**Crystals that contain cadmium: mean nearest-neighbour distance and band gap**

The table lists the mean nearest-neighbour distance and band gap of 13 crystals that contain cadmium, calculated with PBEsol in VASP.

```
crystal,structure,mean nearest-neighbour distance (Å),band gap (eV)
Mg4ZnCdO6,P2/m,2.12,2.41
Cd2SiSnO6,R3,1.92,1.60
Mg2ZnCd2Se2S3,Cm,2.44,1.48
Cd2BrCl3,P-6m2,2.55,0.98
Rb2CdPbCl6,P4/mmm,2.84,0.94
CdPtH6,R-3,1.69,0.83
MgCdSnO3,P3m1,2.12,0.18
CdPb3Te4,Imma,3.07,0.00
CdFe2SiO6,P-3m1,1.87,0.00
Zn2CdO3,P3m1,2.01,0.00
NdCdAu,P6_3/mmc,2.96,0.00
Cd2SO,P-4m2,2.30,0.00
Mg2CdAsP,Pmm2,2.64,0.00
```

At 3.07 Å, the mean nearest-neighbour distance of CdPb3Te4 is the largest in the table. That of CdPtH6, at 1.69 Å, is the smallest. The mean nearest-neighbour distance does not follow the band gap in any clear way here.